## Calculated lattice parameter a and density for crystals of space group P-43n

We take 6 crystals of space group P-43n and compare their lattice parameter a and density, calculated with PBEsol using VASP. The mean atomic mass is not a calculated result. It follows directly from the formula.

```
crystal   a (Å)  mean atomic mass (u)  density (g/cm³)
K3SbO4   6.8905                  37.9            3.076
Ag3NO4   5.7961                  50.2            6.850
Na3SbO4  6.2280                  31.8            3.502
Ag3PO4   5.9718                  52.3            6.527
Ag3SbO4  6.1994                  63.7            7.100
Ag3AsO4  6.0944                  57.8            6.786
```

A higher mean atomic mass usually comes with a higher density here, with some exceptions. K3SbO4 breaks this: its mean atomic mass is higher than that of Na3SbO4, 37.9 u against 31.8 u, yet its density is lower, 3.076 g/cm³ against 3.502 g/cm³. Why is K3SbO4 less dense than Na3SbO4 when its atoms are heavier? Density is mean atomic mass over volume per atom. The volume per atom of K3SbO4 is 20.4 Å³, against 15.1 Å³ for Na3SbO4, and that more than cancels the extra mass. The mean density is 4.559 g/cm³ for the 3 crystals that contain antimony and 6.721 g/cm³ for all the others. Moving down the group, the density changes direction along the way: Ag3NO4 6.850 g/cm³, Ag3PO4 6.527 g/cm³, Ag3AsO4 6.786 g/cm³, Ag3SbO4 7.100 g/cm³. Ag3SbO4 has the highest density in the table, 7.100 g/cm³, while K3SbO4 has the lowest, 3.076 g/cm³.